I ran 7 crystals of space group P6/mmm that contain carbon through VASP at the PBE level. The table gives their net spin moment per atom outside the frozen 4f shells, formation energy and lattice parameter a. I didn't calculate the mean atomic mass. It's taken from the formula of each crystal.

| crystal | net moment per atom, without frozen 4f (μB) | mean atomic mass (u) | formation energy (eV/atom) | a (Å) |
|---|---|---|---|---|
| ErFe4C | 1.1 | 67.11 | -0.134 | 5.04 |
| Ho2Mn9B4C2 | 0.9 | 52.44 | -0.197 | 5.23 |
| Ho5Fe6Co15C4 | 0.8 | 69.73 | -0.145 | 5.00 |
| TmY2Co13C2 | 0.7 | 63.16 | -0.155 | 4.96 |
| NdCo4C | 0.5 | 65.33 | -0.083 | 5.08 |
| TbDyMn8C2 | 0.0 | 65.41 | -0.048 | 5.15 |
| NdCrCo3C | 0.0 | 64.17 | -0.042 | 5.12 |

Net spin moment per atom outside the frozen 4f shells and formation energy tend to go opposite ways. Where the net spin moment per atom outside the frozen 4f shells is larger, the formation energy is usually lower. The trend breaks for ErFe4C and TmY2Co13C2. Their net spin moments per atom outside the frozen 4f shells are 1.1 μB and 0.7 μB, their formation energies -0.134 eV/atom and -0.155 eV/atom. So ErFe4C has the larger net spin moment per atom outside the frozen 4f shells but a higher formation energy.